### Crystals that contain germanium and their calculated band gaps

For 15 crystals that contain germanium, the band gaps given here were obtained from HSE06@PBE calculations carried out with GPAW 26.7.0. Each structure entered these calculations after a prior relaxation with r2SCAN+rVV10. The mean atomic mass needs no calculation of the crystal and is obtained from the formula alone.

| crystal | mean atomic mass (u) | band gap (eV) |
|---|---|---|
| GeO (Cmce) | 44.3 | 2.68 |
| MgZrGe2O5 (P3m1) | 37.9 | 2.35 |
| Ge2SeS (Pm) | 64.1 | 1.58 |
| Ge2SeS (Pmc2_1) | 64.1 | 1.49 |
| Ge4Se3S (Cm) | 69.9 | 1.43 |
| GeSnO2 (P4/nmm) | 55.8 | 1.31 |
| Ge3PbS4 (Pm) | 69.2 | 1.29 |
| GeSnSeS (P2_1/m) | 75.6 | 1.26 |
| Ge2Sn2Se3S (Pm) | 81.5 | 1.23 |
| Ge3PbSe4 (Pm) | 92.6 | 1.11 |
| Zn3GeO4 (R3m) | 41.6 | 1.07 |
| Ge4TeSe3 (Pm) | 81.9 | 1.02 |
| Ge2TeSe (Pmc2_1) | 88.0 | 0.99 |
| GeBi3SbSe7 (P3m1) | 114.5 | 0.66 |
| Ge2Sb4Te5Se3 (Cm) | 107.7 | 0.65 |

The band gap and the mean atomic mass tend to move in opposite directions: where the band gap is larger, the mean atomic mass is mostly lower. This is not without exceptions. Ge4Se3S, whose band gap of 1.43 eV is larger than that of Zn3GeO4 (1.07 eV), has a mean atomic mass of 69.9 u, which is higher than the 41.6 u of Zn3GeO4. Averaged over the 4 entries that contain oxygen, the band gap is 1.85 eV, compared with 1.16 eV for the rest. Of all the crystals in the table, GeO shows the largest band gap (2.68 eV) and Ge2Sb4Te5Se3 the smallest (0.65 eV).